**Calculated distance to the site's neighbours and change in volume per atom for sulfur-doped crystals**

For 8 sulfur-doped crystals we have calculated the distance to the site's neighbours and change in volume per atom with MACE-MPA-0, and the runs were done in MACE 0.3.16. The results are tabulated below.

<table>
<tr><th>crystal</th><th>crystal structure</th><th>defect</th><th>mean distance to neighbours (Å)</th><th>change in volume (%)</th></tr>
<tr><td>Sr2H3I</td><td>P-3m1</td><td>S-doped, cell of 24 atoms</td><td>3.6895</td><td>-2.0</td></tr>
<tr><td>Cd2TeSe</td><td>R3m</td><td>S-doped, cell of 28 atoms</td><td>2.6394</td><td>-1.0</td></tr>
<tr><td>Sr2Hf3O8</td><td>C2/m</td><td>S-doped, cell of 26 atoms</td><td>2.5101</td><td>2.8</td></tr>
<tr><td>Hf5C3N2</td><td>R-3m</td><td>S-doped, cell of 30 atoms</td><td>2.4769</td><td>2.0</td></tr>
<tr><td>Hf4CN3</td><td>Pm-3m</td><td>S-doped, cell of 32 atoms</td><td>2.4192</td><td>2.5</td></tr>
<tr><td>Al6C3N2</td><td>R-3m</td><td>S-doped, cell of 33 atoms</td><td>2.3559</td><td>3.8</td></tr>
<tr><td>LiTaO3</td><td>R3c</td><td>S-doped, cell of 40 atoms</td><td>2.3516</td><td>3.6</td></tr>
<tr><td>SrAgN</td><td>P4_2/mmc</td><td>S-doped, cell of 24 atoms</td><td>2.3209</td><td>4.4</td></tr>
</table>

Distance to the site's neighbours runs from 2.3209 Å for S-doped SrAgN up to 3.6895 Å for S-doped Sr2H3I. By and large, the distance to the site's neighbours falls as the change in volume per atom rises. Crystals whose change in volume per atom is larger tend to have a distance to the site's neighbours that is smaller. Compare S-doped Sr2Hf3O8 and S-doped Hf5C3N2. Although S-doped Sr2Hf3O8 has the larger change in volume per atom (2.8 %, with 2.0 % for S-doped Hf5C3N2), its distance to the site's neighbours is larger, at 2.5101 Å against 2.4769 Å. Splitting the table, the 4 crystals that contain nitrogen average 2.3932 Å in distance to the site's neighbours, and the rest average 2.7976 Å.